### A table of crystals that contain nickel with their formation energy and effective electron mass

The table lists 9 crystals that contain nickel with their formation energy and effective electron mass. All values were calculated with r2SCAN in VASP 6.6.1. Not all of these crystals are known to be makeable. Some exist only on paper, and these calculations do not settle the matter.

```
crystal                formation energy (eV/atom)  electron mass (mₑ)
K4MgNi3F12 (Im-3m)                        -2.8809               1.764
KNaNiF6 (F-43m)                           -2.4035               2.129
NiWPb2O6 (Fm-3m)                          -1.7208               2.188
CaMgNi4O8 (I-4)                           -1.6403               1.753
Hf2NiPtGe2 (P-4m2)                        -0.9346               0.669
Rb4Ni3Pd3S8 (C2)                          -0.8814               1.042
Ti2NiPtGe2 (P-4m2)                        -0.8479               0.935
ThNiSn (half-Heusler)                     -0.7468               0.318
YVNi2Sn2 (R3m)                            -0.4372               0.730
```

Of all the crystals here, NiWPb2O6 has the largest effective electron mass: 2.188 mₑ. At the other end sits ThNiSn, with 0.318 mₑ. Here effective electron mass and formation energy mostly move in opposite directions. A larger effective electron mass usually comes with a lower formation energy. Compare NiWPb2O6 and K4MgNi3F12. NiWPb2O6 has the larger effective electron mass, 2.188 mₑ against 1.764 mₑ. But its formation energy, -1.7208 eV/atom, is higher than the -2.8809 eV/atom of K4MgNi3F12. With 1.764 mₑ and 1.753 mₑ, K4MgNi3F12 and CaMgNi4O8 are nearly level in effective electron mass. In formation energy they differ clearly: -2.8809 eV/atom against -1.6403 eV/atom.